## Table of minimum direct gap and Debye temperature for crystals of space group P-3m1

The minimum direct gap and Debye temperature given here for 18 crystals of space group P-3m1 are results of PBE calculations carried out with VASP. It cannot be concluded from these calculations that all of the crystals can be made. Several exist only on paper.

| crystal | minimum direct gap (eV) | elastic Debye temperature (K) |
|---|---|---|
| Na3ICl2 | 3.0 | 228 |
| BaMg2Sb2 | 1.4 | 243 |
| YAl2N3 | 1.5 | 735 |
| La2O3 | 4.0 | 312 |
| CdPb2Te3 | 0.8 | 151 |
| CaCd2P2 | 0.8 | 315 |
| BaCd2As2 | 0.2 | 227 |
| BaSr2Ti3O9 | 2.0 | 638 |
| CeCuGeH | 0.2 | 381 |
| Mg2PbSe3 | 1.3 | 272 |
| YIn2N3 | 0.8 | 471 |
| Cs2SnF6 | 5.3 | 163 |
| ScIn3O6 | 1.2 | 407 |
| LaYGa2O6 | 2.7 | 442 |
| YGa2N3 | 1.4 | 494 |
| ScGaInN3 | 1.2 | 565 |
| MgPb2Se3 | 0.6 | 215 |
| Tl2SnF6 | 4.3 | 127 |

Sorting by the Debye temperature does not bring the minimum direct gap into any recognisable order. A similar Debye temperature does not imply a similar minimum direct gap: Na3ICl2 and BaCd2As2 have 228 K and 227 K but 3.0 eV and 0.2 eV.